**The Drude plasma energy and product of resistivity and mean free path of elemental crystals, calculated**

Calculated values of Drude plasma energy and product of resistivity and mean free path follow for 6 elemental crystals. Method: revPBE. Program: FLEUR MaX-R8.1. Before these calculations, each structure was relaxed using PBEsol.

```
crystal   Drude plasma energy (eV)  resistivity × mean free path (×10⁻¹⁶ Ω m²)
Ag (fcc)                       9.2                                       8.361
Al (fcc)                      12.4                                       5.053
Ti (hcp)                       3.9                                      11.448
Ni (fcc)                       7.3                                       4.021
Pd (fcc)                       7.4                                       4.142
Cu (fcc)                       9.1                                       6.541
```

The Drude plasma energy ranges from 3.9 eV for Ti to 12.4 eV for Al. There is no clear relation between the product of resistivity and mean free path and the Drude plasma energy in this table.